Using LDA as implemented in SIESTA, we computed the density of states near the Fermi level and maximum atomic spin moment of 7 crystals that contain manganese, and the table shows them side by side. The structures themselves come from an earlier relaxation with rev-vdW-DF2.

| crystal | DOS within 0.2 eV of the Fermi level (states/eV per atom) | max. spin moment of an atom (μB) |
|---|---|---|
| MnCrBr3Cl3 (R3) | 0.648 | 3.6 |
| MnGa2S4 (R3m) | 0.326 | 3.9 |
| MnGeO2 (P4mm) | 0.342 | 3.5 |
| MnGe2Te4 (R3m) | 0.421 | 3.4 |
| MnS2 (R-3m) | 0.473 | 2.6 |
| MnBeSbCl (Cm) | 0.160 | 4.2 |
| Mn2Ge2TeSe3 (Pm) | 0.281 | 4.4 |

In most rows, maximum atomic spin moment and density of states near the Fermi level pull in opposite directions: a larger maximum atomic spin moment usually comes with a lower density of states near the Fermi level. MnCrBr3Cl3 and MnGe2Te4 do not fit the pattern. The maximum atomic spin moment of MnCrBr3Cl3, 3.6 μB, is larger than that of MnGe2Te4, 3.4 μB, but its density of states near the Fermi level is higher: 0.648 states/eV per atom versus 0.421 states/eV per atom. No other crystal in the table reaches the density of states near the Fermi level of MnCrBr3Cl3, 0.648 states/eV per atom, and none falls below that of MnBeSbCl, 0.160 states/eV per atom.